Computed densities of states near the Fermi level for crystals that contain titanium

Using SIESTA at the PBEsol level, I obtained the densities of states near the Fermi level for 13 crystals that contain titanium, as tabulated below. Unlike the other columns, the mean atomic mass requires no calculation and is derived from the formula alone.

| crystal | structure | mean atomic mass (u) | DOS within 0.2 eV of the Fermi level (states/eV per atom) |
|---|---|---|---|
| Ti2AlRu | P4/mmm | 55.9 | 0.98 |
| TiAl2Ni | Pmc2_1 | 40.1 | 0.77 |
| Hf2TiN3 | Immm | 74.5 | 0.36 |
| Sr2TiMoO6 | P4/mmm | 41.5 | 0.24 |
| Ti3Ga | I4/mmm | 53.3 | 0.91 |
| TiTa2C3 | P-3m1 | 74.3 | 0.31 |
| HfTi2Ni2Si3 | Pm | 59.5 | 1.00 |
| TiPtGe2 | Pmc2_1 | 97.1 | 0.57 |
| HfTi2C3 | Immm | 51.7 | 0.15 |
| ZrTiCN | P4/mmm | 41.3 | 0.32 |
| Ti2NbC2N | I4mm | 37.8 | 0.35 |
| Ti2MoN3 | P-3m1 | 39.0 | 0.50 |
| TiTaN2 | Imm2 | 64.2 | 0.65 |

The density of states near the Fermi level does not follow the mean atomic mass in any clear way here.